### Calculated maximum shift of a host atom and defect formation energy of titanium interstitials

We calculated the maximum shift of a host atom and defect formation energy of 10 titanium interstitials with PBEsol as implemented in VASP, and the values are collected in the table.

```
crystal     crystal structure                             defect  max. shift of a host atom (Å)  defect formation energy (eV)
Ti3Ag                P6_3/mmc  Ti interstitial, cell of 25 atoms                          1.865                           0.7
TiSiC2                 P6_3mc  Ti interstitial, cell of 33 atoms                          1.098                           0.4
TiSi3C4                  P3m1  Ti interstitial, cell of 33 atoms                          0.825                           3.1
Ti2SnB               P6_3/mmc  Ti interstitial, cell of 33 atoms                          0.764                           4.3
ZrTi2GeO8                  Cm  Ti interstitial, cell of 37 atoms                          0.696                           0.3
TiP2S6                   Fdd2  Ti interstitial, cell of 37 atoms                          0.576                          -0.6
CaTi4P6O24                R-3  Ti interstitial, cell of 36 atoms                          0.441                          -0.1
Ti                        fcc  Ti interstitial, cell of 28 atoms                          0.304                           3.3
TiSn3S8                  R-3m  Ti interstitial, cell of 25 atoms                          0.278                          -2.5
ZrHf2TiO8                 I-4  Ti interstitial, cell of 25 atoms                          0.222                           1.2
```

The maximum shift of a host atom was largest for the Ti interstitial in Ti3Ag (1.865 Å) and smallest for the Ti interstitial in ZrHf2TiO8 (0.222 Å). Within this table, the defect formation energy could not be predicted from the maximum shift of a host atom. The defects carried no charge, and the pure elements served as the reference for exchanged atoms in their energies.